This table collects calculated transverse speed of sound, Poisson's ratio, formation energy and Young's modulus for 9 crystals of space group Aem2. The calculations used PET-MAD-S 1.6 and were carried out in UPET.

| crystal | transverse speed of sound (km/s) | Poisson's ratio | formation energy (eV/atom) | Young's modulus (GPa) |
|---|---|---|---|---|
| Hf3TaSiC | 2.823 | 0.2325 | -0.46 | 257.29 |
| ZnCu2GeS4 | 2.711 | 0.3127 | -0.59 | 84.83 |
| CdCu2GeS4 | 2.398 | 0.3328 | -0.53 | 70.69 |
| ZnCu2GeSe4 | 2.207 | 0.3117 | -0.44 | 70.50 |
| Mg2AlAgS4 | 2.586 | 0.3573 | -1.28 | 53.28 |
| CdCu2SiSe4 | 1.904 | 0.3483 | -0.37 | 51.79 |
| Al2CuAgTe4 | 1.829 | 0.3359 | -0.40 | 46.76 |
| Cu2HgGeTe4 | 1.604 | 0.3422 | -0.10 | 44.88 |
| CuAg2AsSe4 | 1.349 | 0.3958 | -0.09 | 29.06 |

Crystals with a higher transverse speed of sound tend to have a lower formation energy, though not without exception. Hf3TaSiC is an exception to this: its transverse speed of sound is higher than that of Mg2AlAgS4 (2.823 km/s against 2.586 km/s), yet its formation energy is higher (-0.46 eV/atom against -1.28 eV/atom). Averaged over the 3 crystals that contain sulfur, the formation energy is -0.80 eV/atom. For the rest of the table the mean is -0.31 eV/atom. At -0.09 eV/atom, the formation energy of CuAg2AsSe4 is the highest in the set. The formation energy of Mg2AlAgS4, -1.28 eV/atom, is the lowest. Whether each of these crystals can actually be made is not shown by such calculations, and some exist only on paper.